The table lists 17 crystals that contain nickel together with their density and mean nearest-neighbour distance, calculated with PBE in VASP 6.6.1. The mean atomic mass is determined by the formula alone and requires no calculation. It is common for PBE to overestimate volumes slightly, which leads to densities that are slightly too low.

```
crystal             density (g/cm³)  mean nearest-neighbour distance (Å)  mean atomic mass (u)
Ti2Ni2P3F3 (R3)               3.443                               2.0713                    36
Al3NiCu (P-3m1)               4.688                               2.4372                    41
Ni2PdPtSi4 (Pm)               7.991                               2.3621                    66
MnInNi2 (P4_2/mmc)            8.467                               2.5795                    72
Ni3Ag2P (R-3m)                8.870                               2.4304                    70
Ni2Cu3Ag3 (P-6m2)             8.838                               2.4747                    79
FeNi3B3 (Cc)                  7.348                               1.9840                    38
Fe2NiPt (P4/mmm)             11.912                               2.5583                    91
NiCuSn2 (Pnnm)                8.158                               2.6095                    90
Ni3PtSi4 (Pmc2_1)             7.697                               2.3195                    60
Fe2CoNi2 (Imm2)               8.510                               2.4889                    58
Zr6ZnNi (Pm-3)                6.887                               2.7773                    84
NiSi2 (I4/mmm)                4.946                               2.3338                    38
FeNiSn2 (P6/mmm)              8.193                               2.6504                    88
Zn2GaNi (P4/mmm)              7.449                               2.5815                    65
NiCuSb2 (P-3m1)               8.079                               2.6083                    91
Rb3KNi2O4 (Amm2)              3.438                               2.1673                    48
```

A higher mean atomic mass goes, as a rule, with a larger mean nearest-neighbour distance. An exception is Ni2Cu3Ag3 compared with Zn2GaNi. Although Ni2Cu3Ag3 has the higher mean atomic mass, 79 u against 65 u, its mean nearest-neighbour distance of 2.4747 Å is smaller than the 2.5815 Å of Zn2GaNi. Of all crystals listed, Zr6ZnNi has the largest mean nearest-neighbour distance (2.7773 Å) and FeNi3B3 the smallest (1.9840 Å).